# Transverse speed of sound, band gap and shear modulus of crystals of three elements

These 14 crystals of three elements are listed with their transverse speed of sound, band gap and shear modulus, which we calculated with AM05 in SIESTA.

| crystal | structure | transverse speed of sound (km/s) | band gap (eV) | shear modulus (GPa) |
|---|---|---|---|---|
| SrTiO3 | cubic perovskite | 4.852 | 1.80 | 120.67 |
| Hg2SeS | P-4m2 | 1.200 | 0.00 | 11.47 |
| Rb3NaF4 | Pm-3m | 2.036 | 5.21 | 14.78 |
| BaYO3 | Imma | 2.698 | 0.00 | 39.81 |
| Ga2InSb3 | Imm2 | 2.242 | 0.00 | 27.72 |
| InCuO2 | R-3m | 2.231 | 0.29 | 31.15 |
| NbCu3Te4 | P-43m | 1.869 | 0.94 | 22.02 |
| MgCd2Se3 | P6_3mc | 1.783 | 1.18 | 15.05 |
| Ge3SeS2 | P-3m1 | 3.157 | 0.00 | 48.69 |
| ZnIn2O4 | spinel | 2.970 | 1.25 | 57.97 |
| NbCu3Se4 | P-43m | 2.015 | 1.41 | 22.31 |
| FeRu2Sn | Heusler | 3.000 | 0.00 | 96.27 |
| Na3Li2Cl5 | C2/m | 2.762 | 5.38 | 15.95 |
| GaCu6Sb | Pmm2 | 2.359 | 0.00 | 50.24 |

Sort by shear modulus and the transverse speed of sound mostly climbs along, though a few crystals step out of line. Take InCuO2 and Na3Li2Cl5: the shear modulus is higher for InCuO2 (31.15 GPa against 15.95 GPa), but the transverse speed of sound is lower (2.231 km/s against 2.762 km/s). The shear modulus spans from Hg2SeS, at 11.47 GPa, to SrTiO3, at 120.67 GPa. Split the table: the 4 crystals that contain oxygen average 62.40 GPa in shear modulus, the remaining ones 32.45 GPa. Calculated with AM05, band gaps are usually smaller than what is measured.